## Calculated formation energies of crystals of space group R3m

We calculated the formation energies for 13 crystals of space group R3m and collected the results in the table below. The method was PBE, and the program was Quantum ESPRESSO 7.5. The mean atomic mass in the table was not a result of the calculations. It followed directly from the chemical formula.

```
crystal         mean atomic mass (u)  formation energy (eV/atom)
ZnCd2HgSe2S2                    89.1                     -0.5298
AlAuN2                          63.0                      0.2293
AlIn4Sb4As                     104.8                     -0.1393
GaInO3                          46.5                     -1.1791
SrCaBr3Cl                       67.1                     -2.2155
Al4SiC2                         22.9                      0.1818
K5AuCO                          52.6                      0.0573
ScInCdO4                        48.0                     -2.0554
Si7Ge3                          41.4                      0.0195
Ga7Sb2As5                       79.0                     -0.2671
In4Sb2AsP                      101.1                     -0.1407
Al3GaIn4Sb4As4                  87.3                     -0.2263
Al2Ga2SbAs3                     67.5                     -0.3175
```

The highest formation energy in the table belonged to AlAuN2, with 0.2293 eV/atom, and the lowest to SrCaBr3Cl, with -2.2155 eV/atom. Sorting the crystals by mean atomic mass did not put the formation energy in any clear order. The 5 crystals that contain aluminium had a mean formation energy of -0.0544 eV/atom. For the other crystals the mean was -0.7889 eV/atom.